### Computed volume per atom and minimum direct gap across a set of crystals of three elements

All values of volume per atom and minimum direct gap in this table come from PBE calculations performed with Quantum ESPRESSO on 14 crystals of three elements.

```json
[
  {"crystal": "NaNbO3 (cubic perovskite)", "volume per atom (Å³)": 12.587, "minimum direct gap (eV)": 2.416},
  {"crystal": "LiTlF4 (R-3m)", "volume per atom (Å³)": 12.970, "minimum direct gap (eV)": 2.859},
  {"crystal": "Cs2NiF6 (Fm-3m)", "volume per atom (Å³)": 20.919, "minimum direct gap (eV)": 1.838},
  {"crystal": "CdP2O6 (C2/c)", "volume per atom (Å³)": 13.587, "minimum direct gap (eV)": 3.913},
  {"crystal": "HfTiO4 (Pc)", "volume per atom (Å³)": 11.092, "minimum direct gap (eV)": 2.948},
  {"crystal": "CsSnBr3 (cubic perovskite)", "volume per atom (Å³)": 40.921, "minimum direct gap (eV)": 0.669},
  {"crystal": "Ge2Se3S (C2)", "volume per atom (Å³)": 28.580, "minimum direct gap (eV)": 1.843},
  {"crystal": "Sc2PbS4 (Pnma)", "volume per atom (Å³)": 21.863, "minimum direct gap (eV)": 1.767},
  {"crystal": "AlNO4 (P6_3mc)", "volume per atom (Å³)": 15.039, "minimum direct gap (eV)": 4.299},
  {"crystal": "TiPtGe (half-Heusler)", "volume per atom (Å³)": 17.860, "minimum direct gap (eV)": 1.728},
  {"crystal": "Cd5HgS6 (Cm)", "volume per atom (Å³)": 26.273, "minimum direct gap (eV)": 0.700},
  {"crystal": "Hf2SnO6 (Immm)", "volume per atom (Å³)": 11.139, "minimum direct gap (eV)": 2.017},
  {"crystal": "ScAlSb2 (P3m1)", "volume per atom (Å³)": 33.241, "minimum direct gap (eV)": 1.184},
  {"crystal": "MgCO3 (Pnma)", "volume per atom (Å³)": 9.982, "minimum direct gap (eV)": 4.587}
]
```

Across the table, the volume per atom ranges from 9.982 Å³ for MgCO3 to 40.921 Å³ for CsSnBr3. In most cases, a larger minimum direct gap goes together with a smaller volume per atom. One deviation concerns AlNO4 and Hf2SnO6, where the minimum direct gap is larger for AlNO4 (4.299 eV, compared with 2.017 eV for Hf2SnO6) but the volume per atom of AlNO4 (15.039 Å³) is larger than that of Hf2SnO6 (11.139 Å³).